## Calculated outward shift of the neighbours and defect formation energy of nitrogen vacancies in crystals that contain nitrogen

This table collects our r2SCAN results for the outward shift of the neighbours and defect formation energy of 19 nitrogen vacancies in crystals that contain nitrogen. We run all calculations in VASP.

```
crystal     crystal structure                                                     defect  mean outward shift of neighbours (Å)  defect formation energy (eV)
BN                          –                         N vacancy, sheet, cell of 31 atoms                                 -0.10                          8.24
AlIn2N3                  P3m1                  N vacancy (site 2 of 6), cell of 35 atoms                                 -0.09                          1.74
GaInN2                   P3m1        N vacancy (next to 1 Ga and 3 In), cell of 35 atoms                                 -0.08                          1.89
Ge2SiN4                P2_1/m                  N vacancy (site 3 of 4), cell of 27 atoms                                 -0.08                          3.13
Si3Ge3N8                   Pm                  N vacancy (site 2 of 8), cell of 27 atoms                                 -0.07                          3.71
Ga3InN4                  P3m1                  N vacancy (site 2 of 4), cell of 31 atoms                                 -0.04                          3.85
W4MoN5                  P-6m2                  N vacancy (site 3 of 3), cell of 39 atoms                                 -0.04                          0.18
Ga2PN                    P3m1                  N vacancy (site 1 of 2), cell of 31 atoms                                  0.01                          2.84
Sc2AlIn3N6                 Pm  N vacancy (next to 1 Al, 3 In and 2 Sc), cell of 23 atoms                                  0.01                          3.06
TaNb7N8                  Fmm2                  N vacancy (site 3 of 3), cell of 31 atoms                                  0.01                          4.95
Sc3InN4                  Pmmm                  N vacancy (site 3 of 3), cell of 31 atoms                                  0.03                          2.97
ScInN2                   R-3m        N vacancy (next to 3 In and 3 Sc), cell of 31 atoms                                  0.04                          2.98
Al6As3PN2                P31m                                N vacancy, cell of 35 atoms                                  0.04                          4.01
TaMoN2               P6_3/mmc                                N vacancy, cell of 31 atoms                                  0.04                          3.29
Zr4N3                     R3m                  N vacancy (site 1 of 3), cell of 27 atoms                                  0.04                          0.13
Ti2CN                    R-3m                                N vacancy, cell of 31 atoms                                  0.06                          3.15
ScAl3N4                 Pm-3m                 N vacancy (next to 6 Al), cell of 31 atoms                                  0.07                          6.30
Zr3CN                     R3c                                N vacancy, cell of 29 atoms                                  0.08                          3.83
TiVCN                  P4/mmm                                N vacancy, cell of 31 atoms                                  0.09                          2.73
```

In this table, outward shift of the neighbours and defect formation energy show no clear relation. The defect formation energy is highest for the N vacancy in BN, at 8.24 eV, and lowest for the N vacancy in Zr4N3, at 0.13 eV.